We calculate the density of states near the Fermi level and formation energy of 8 crystals that contain hydrogen with PBEsol, running GPAW, and collect the results in this table. The calculations do not produce the mean atomic mass. We compute it from the formula.

| crystal | structure | mean atomic mass (u) | DOS within 0.2 eV of the Fermi level (states/eV per atom) | formation energy (eV/atom) |
|---|---|---|---|---|
| ZrCoH3 | Cmcm | 30.6 | 0.5 | -0.515 |
| LiCu2H6 | P321 | 15.6 | 0.1 | 0.130 |
| NaHgH3 | cubic perovskite | 45.3 | 0.1 | 0.088 |
| CoHSe2 | Cmcm | 54.5 | 0.4 | -0.163 |
| LiAg2H6 | P321 | 25.4 | 0.1 | 0.211 |
| SrInH3 | cubic perovskite | 41.1 | 0.3 | -0.002 |
| MgZnAg2H6 | Fm-3m | 31.1 | 0.1 | 0.440 |
| LiAu2H6 | P321 | 45.2 | 0.1 | 0.057 |

In most cases, a crystal whose formation energy is higher has a lower density of states near the Fermi level. The table's highest formation energy belongs to MgZnAg2H6 (0.440 eV/atom), its lowest to ZrCoH3 (-0.515 eV/atom).